**Calculated minimum direct gap and effective electron mass for crystals that contain oxygen**

For 15 crystals that contain oxygen I have put together the minimum direct gap and effective electron mass below. None of these numbers are measured. They come from rev-vdW-DF2 calculations run in CP2K. Before these calculations, the structures were relaxed with PBE, which is a different method from the one used for the values here. The mean atomic mass column did not need any calculation, since it comes straight from the chemical formula.

| crystal | structure | mean atomic mass (u) | minimum direct gap (eV) | electron mass (mₑ) |
|---|---|---|---|---|
| Sr2TiSnO6 | I4/m | 44 | 2.77 | 0.56 |
| ZrTi3O8 | C222 | 30 | 2.19 | 0.66 |
| KLiTa2O6 | R3 | 50 | 2.64 | 0.64 |
| HfSn3O8 | Pmmm | 55 | 1.35 | 0.23 |
| Al2SiGeO7 | Cm | 24 | 3.39 | 0.44 |
| HfO2 | Pca2_1 | 70 | 4.63 | 1.96 |
| SiSbAsO7 | P6_3 | 34 | 2.14 | 0.49 |
| Y2Si2O7 | C2/m | 31 | 4.71 | 0.53 |
| Sc2Si2O7 | C2/m | 23 | 4.45 | 2.04 |
| Sc2GaInCd2O8 | C2/m | 45 | 1.82 | 0.25 |
| Ge3SnO8 | C2/m | 39 | 0.91 | 0.18 |
| SiGe3O8 | C2/m | 31 | 1.85 | 0.26 |
| BaNa2MgPNO8 | P3 | 27 | 4.52 | 0.57 |
| In2Si2O7 | C2/m | 36 | 2.58 | 0.35 |
| TiGe3O8 | C2/m | 33 | 1.91 | 1.13 |

The effective electron mass is largest for Sc2Si2O7 (2.04 mₑ) and smallest for Ge3SnO8 (0.18 mₑ). The effective electron mass and the minimum direct gap mostly move together in this table, with a larger effective electron mass usually meaning a larger minimum direct gap. The tendency does not hold for TiGe3O8 and Al2SiGeO7. Although TiGe3O8 has a larger effective electron mass (1.13 mₑ against 0.44 mₑ), its minimum direct gap (1.91 eV) is smaller than that of Al2SiGeO7 (3.39 eV). The same kind of exception shows up for ZrTi3O8 and Y2Si2O7. Going by effective electron mass, ZrTi3O8 is ahead with 0.66 mₑ to 0.53 mₑ, and still its minimum direct gap of 2.19 eV is smaller than the 4.71 eV we get for Y2Si2O7.